The following table summarizes the outward shift of the neighbours and maximum shift of a host atom calculated for 12 tin vacancies, where every calculation used PBEsol in the unnamed plane-wave code.

```
crystal,crystal structure,defect,mean outward shift of neighbours (Å),max. shift of a host atom (Å)
Ge2Sn,P3m1,"Sn vacancy (site 2 of 2), cell of 23 atoms",-0.74,2.254
SnSiO4,P2,"Sn vacancy (site 1 of 2), cell of 35 atoms",-0.31,0.983
MgSnO2,P2_1/m,"Sn vacancy, cell of 31 atoms",0.22,0.631
Si4GeSn,P-1,"Sn vacancy, cell of 35 atoms",-0.21,0.391
Sn3Te2S,P-3m1,"Sn vacancy (next to 3 S and 3 Te), cell of 23 atoms",0.11,0.303
Pt3Sn4,R-3m,"Sn vacancy (7-fold site), cell of 27 atoms",-0.04,0.225
GeSn4Te2S3,Cm,"Sn vacancy (site 3 of 4), cell of 29 atoms",0.17,0.193
AuSn,Cmcm,"Sn vacancy, −1.5% biaxial strain in the (11-20) plane, cell of 31 atoms",0.03,0.155
Nb4Sn3,I4/mmm,"Sn vacancy (14-fold site), cell of 34 atoms",-0.05,0.152
Ba2ZrSnO6,Fm-3m,"Sn vacancy, cell of 39 atoms",0.08,0.121
CuAuSn2,P-6m2,"Sn vacancy (next to 6 Au), cell of 31 atoms",0.03,0.112
In5Sn,R32,"Sn vacancy, cell of 23 atoms",-0.07,0.090
```

The data do not reveal a clear dependence of the outward shift of the neighbours on the maximum shift of a host atom.